Calculations with r2SCAN in VASP 6.6.1 gave the density and band gap of 17 crystals that contain aluminium, which are listed here. The mean atomic mass is not a calculated result but follows from the formula.

\begin{tabular}{lrrrr}
\hline
crystal & structure & mean atomic mass (u) & density (g/cm³) & band gap (eV) \\
\hline
AlB2N3 & Imm2 & 15.1 & 3.45 & 3.68 \\
Al2Sn2O7 & C2/m & 36.7 & 4.76 & 2.39 \\
LiTiAlPd & F-43m & 47.1 & 5.44 & 0.93 \\
AlB2As3 & I-4m2 & 45.6 & 4.57 & 0.90 \\
AlNiAg3 & Cm & 81.9 & 8.75 & 0.00 \\
AlBSbN & Cm & 43.4 & 4.56 & 0.00 \\
NbAl & Cmme & 59.9 & 5.90 & 0.00 \\
AlWAsC & P3m1 & 74.4 & 7.71 & 0.00 \\
Al5Ni & C2/m & 32.3 & 3.70 & 0.00 \\
TiAlPt2 & P4/mmm & 116.3 & 13.05 & 0.00 \\
Nb2AlCN2 & I4mm & 42.1 & 6.81 & 0.00 \\
NaAlAg3 & P6/mmm & 74.7 & 6.44 & 0.00 \\
Al2In4Sb3P3 & P3m1 & 81.0 & 4.72 & 0.00 \\
Mg2AlPd & F-43m & 45.5 & 4.60 & 0.00 \\
Al2In4Sb3N3 & P3m1 & 76.7 & 6.04 & 0.00 \\
AlCuPd2 & I4/mmm & 75.8 & 9.26 & 0.00 \\
AlCuRu & half-Heusler & 63.9 & 7.13 & 0.00 \\
\hline
\end{tabular}

The highest density in the table belongs to TiAlPt2, at 13.05 g/cm³. The lowest density belongs to AlB2N3, at 3.45 g/cm³. The density and the mean atomic mass generally rise together across the table.

The tendency does not hold for Nb2AlCN2 and Al2In4Sb3P3. The density of Nb2AlCN2 is higher, 6.81 g/cm³ against 4.72 g/cm³, but its mean atomic mass, 42.1 u, is lower than that of Al2In4Sb3P3, 81.0 u. The lower density of Al2In4Sb3P3 compared with Nb2AlCN2, despite its heavier atoms, follows from the larger volume per atom: 28.5 Å³ for Al2In4Sb3P3 and 10.3 Å³ for Nb2AlCN2. Al2Sn2O7 and AlB2As3 form a further exception: Al2Sn2O7 has the higher density (4.76 g/cm³ against 4.57 g/cm³), yet its mean atomic mass is lower than that of AlB2As3 (36.7 u against 45.6 u). The volume per atom of AlB2As3 is 16.6 Å³, against 12.8 Å³ for Al2Sn2O7. This is why AlB2As3 is less dense than Al2Sn2O7 even though its mean atomic mass is higher.